Change in volume per atom and maximum gap near the Fermi level of point defects in crystals that contain tellurium

The table below lists the change in volume per atom and maximum gap near the Fermi level of 12 point defects in crystals that contain tellurium, calculated with rev-vdW-DF2 in Quantum ESPRESSO 7.5.

| crystal | crystal structure | defect | change in volume (%) | max. gap near the Fermi level (eV) |
|---|---|---|---|---|
| SnSb2Te4 | R-3m | 6.25% P | -2.712 | 0.26 |
| Ge2Bi2Te5 | P-3m1 | As-doped, cell of 36 atoms | -1.987 | 0.55 |
| Sb2TeSe2 | R-3m | Ge-doped, cell of 35 atoms | -1.898 | 0.25 |
| WMoTe2SeS | P3m1 | Cl-doped, cell of 24 atoms | -1.224 | 0.32 |
| W2TeSe3 | P3m1 | 16.7% Cl | -0.845 | 0.27 |
| WTe2 | P6_3/mmc | Br-doped, cell of 24 atoms | -0.620 | 0.24 |
| GeBi2Sb2Te7 | P3m1 | 16.7% Pb | -0.367 | 0.29 |
| MoTe2 | P6_3/mmc | W-doped, +2% biaxial strain in the (0001) plane, cell of 24 atoms | 0.061 | 0.65 |
| WMoTe2Se2 | P-6m2 | Nb-doped, cell of 24 atoms | 0.078 | 0.41 |
| GeSb2Te4 | R3m | Pb-doped, cell of 28 atoms | 0.090 | 0.20 |
| Ge2Sb2Te5 | P-3m1 | 20% Br | 0.556 | 0.56 |
| WMoTeSe3 | P3m1 | Sb-doped, cell of 24 atoms | 4.044 | 0.25 |

Within this table there is no discernible connection between the maximum gap near the Fermi level and the change in volume per atom. Of the crystals in the table, W-doped MoTe2 has the largest maximum gap near the Fermi level, at 0.65 eV, and Pb-doped GeSb2Te4 has the smallest, at 0.20 eV.